This page collects calculated band gaps for 13 crystals that contain antimony. The calculations were carried out in VASP at the r2SCAN+rVV10 level. All structures had been relaxed beforehand, with r2SCAN+D3(BJ). The mean atomic mass is derived from the formula of each crystal rather than calculated.

```json
[
  {"crystal": "Bi2Sb2Te5Se", "structure": "C2/m", "mean atomic mass (u)": 138, "band gap (eV)": 0.28},
  {"crystal": "BiSbTe2Se", "structure": "Pm", "mean atomic mass (u)": 133, "band gap (eV)": 0.37},
  {"crystal": "BiSbTe2Se", "structure": "P2/m", "mean atomic mass (u)": 133, "band gap (eV)": 0.30},
  {"crystal": "BiSb5Te9", "structure": "Cm", "mean atomic mass (u)": 131, "band gap (eV)": 0.33},
  {"crystal": "BiSb3Te5Se", "structure": "R3m", "mean atomic mass (u)": 129, "band gap (eV)": 0.29},
  {"crystal": "InSb3Te6", "structure": "Cm", "mean atomic mass (u)": 125, "band gap (eV)": 0.20},
  {"crystal": "Sb2S3", "structure": "C2/m", "mean atomic mass (u)": 68, "band gap (eV)": 1.34},
  {"crystal": "Na2La2SbCl5", "structure": "I4/mmm", "mean atomic mass (u)": 62, "band gap (eV)": 0.26},
  {"crystal": "B7SbP8", "structure": "Pmm2", "mean atomic mass (u)": 28, "band gap (eV)": 0.00},
  {"crystal": "Al4B4SbN7", "structure": "Pmm2", "mean atomic mass (u)": 23, "band gap (eV)": 0.00},
  {"crystal": "B5SbN6", "structure": "P-6m2", "mean atomic mass (u)": 22, "band gap (eV)": 0.00},
  {"crystal": "B6SbN5", "structure": "P-6m2", "mean atomic mass (u)": 21, "band gap (eV)": 0.00},
  {"crystal": "B6SbN5", "structure": "Amm2", "mean atomic mass (u)": 21, "band gap (eV)": 0.00}
]
```

A tendency can be seen for the band gap to be larger in crystals whose mean atomic mass is higher. Bi2Sb2Te5Se and Sb2S3 go against this. Although the mean atomic mass of Bi2Sb2Te5Se (138 u) is higher than that of Sb2S3 (68 u), a smaller band gap is obtained for Bi2Sb2Te5Se: 0.28 eV against 1.34 eV. A mean band gap of 0.00 eV is found for the 5 crystals that contain boron, compared with 0.42 eV for the rest.